Results for crystals of three elements: minimum direct gaps

Runs with LDA in VASP 6.6.1 give the minimum direct gaps of 9 crystals of three elements shown below. The calculations do not produce the mean atomic mass. The formula determines it.

\begin{tabular}{lrrr}
\hline
crystal & structure & mean atomic mass (u) & minimum direct gap (eV) \\
\hline
CaMg2Bi2 & P-3m1 & 101.3 & 0.644 \\
LuYO3 & P3m1 & 62.4 & 4.627 \\
SiPbS4 & P-4m2 & 60.6 & 0.499 \\
TaO2F & P4\_2/mmc & 58.0 & 2.421 \\
CdGeN2 & R-3m & 53.3 & 1.225 \\
Ce2ZrO6 & P-3m1 & 51.9 & 1.901 \\
MnCo2O4 & spinel & 33.8 & 0.372 \\
CdH2O2 & Cm & 29.3 & 1.611 \\
Li8GeO6 & P6\_3cm & 14.9 & 3.852 \\
\hline
\end{tabular}

Knowing the mean atomic mass of a crystal here says little about its minimum direct gap. At the top in minimum direct gap stands LuYO3 with 4.627 eV, at the bottom MnCo2O4 with 0.372 eV.